Calculated values of the ionisation energy, minimum direct gap and electron affinity for 11 films with (100) faces are summarized below. The calculations used WC as implemented in GPAW. The geometries were taken from a preceding relaxation with PBE.

```json
[
  {"crystal": "TiO2(100)", "crystal structure": "rutile", "film": "7.0 Å", "ionisation energy (eV)": 7.8, "minimum direct gap (eV)": 1.9, "electron affinity (eV)": 5.88},
  {"crystal": "HfTiO4(100)", "crystal structure": "P2_1", "film": "14.8 Å", "ionisation energy (eV)": 7.3, "minimum direct gap (eV)": 2.3, "electron affinity (eV)": 4.98},
  {"crystal": "AlGaO3(100)", "crystal structure": "C2/m", "film": "17.7 Å", "ionisation energy (eV)": 7.0, "minimum direct gap (eV)": 2.9, "electron affinity (eV)": 4.18},
  {"crystal": "Al3AsP2(100)", "crystal structure": "Imm2", "film": "11.8 Å", "ionisation energy (eV)": 5.6, "minimum direct gap (eV)": 1.3, "electron affinity (eV)": 4.48},
  {"crystal": "Ga3In2P5(100)", "crystal structure": "Imm2", "film": "8.0 Å", "ionisation energy (eV)": 5.3, "minimum direct gap (eV)": 1.4, "electron affinity (eV)": 3.91},
  {"crystal": "InTe(100)", "crystal structure": "I4/mcm", "film": "12.9 Å", "ionisation energy (eV)": 5.0, "minimum direct gap (eV)": 0.3, "electron affinity (eV)": 4.65},
  {"crystal": "Si2GeC(100)", "crystal structure": "Pmn2_1", "film": "8.6 Å", "ionisation energy (eV)": 4.7, "minimum direct gap (eV)": 0.7, "electron affinity (eV)": 4.36},
  {"crystal": "Ga3SbAsP(100)", "crystal structure": "Imm2", "film": "8.2 Å", "ionisation energy (eV)": 4.7, "minimum direct gap (eV)": 0.6, "electron affinity (eV)": 4.08},
  {"crystal": "AlGa2Sb2As(100)", "crystal structure": "Imm2", "film": "8.6 Å", "ionisation energy (eV)": 4.6, "minimum direct gap (eV)": 0.5, "electron affinity (eV)": 4.09},
  {"crystal": "SiGe4(100)", "crystal structure": "C2/m", "film": "17.4 Å, H-capped", "ionisation energy (eV)": 4.3, "minimum direct gap (eV)": 0.8, "electron affinity (eV)": 3.78},
  {"crystal": "KNaSe(100)", "crystal structure": "Pnma", "film": "8.1 Å", "ionisation energy (eV)": 3.4, "minimum direct gap (eV)": 1.8, "electron affinity (eV)": 1.67}
]
```

Among these crystals, TiO2(100) has the largest electron affinity, 5.88 eV, and KNaSe(100) the smallest, 1.67 eV. In general, the electron affinity is larger where the ionisation energy is higher, with some exceptions. AlGaO3(100) runs against this trend. Its ionisation energy is higher than that of InTe(100) (7.0 eV against 5.0 eV), yet its electron affinity is smaller (4.18 eV against 4.65 eV). Taking only the 3 crystals that contain oxygen, the mean electron affinity comes to 5.01 eV. Over all other entries it is 3.88 eV.